The lattice parameter c and band gap of 8 crystals of space group P31c fill the table below. None of these numbers is measured. The unnamed code computes them all with PBEsol.

| crystal | c (Å) | band gap (eV) |
|---|---|---|
| Ge3Sb4 | 7.878 | 0.000 |
| Si3Sb4 | 7.750 | 0.000 |
| Ge3As4 | 7.387 | 0.000 |
| Si3As4 | 7.263 | 0.239 |
| Si3P4 | 6.972 | 0.698 |
| Sn3N4 | 6.590 | 0.293 |
| Ge3N4 | 5.952 | 2.188 |
| Si3N4 | 5.633 | 4.551 |

Where the band gap is larger, the lattice parameter c tends to be smaller. The trend does not hold for Si3P4 and Sn3N4. The band gap of Si3P4 (0.698 eV) exceeds that of Sn3N4 (0.293 eV), while the lattice parameter c of Si3P4 (6.972 Å) is larger than the 6.590 Å of Sn3N4. The 3 crystals that contain nitrogen have a mean band gap of 2.344 eV, while the others average 0.187 eV.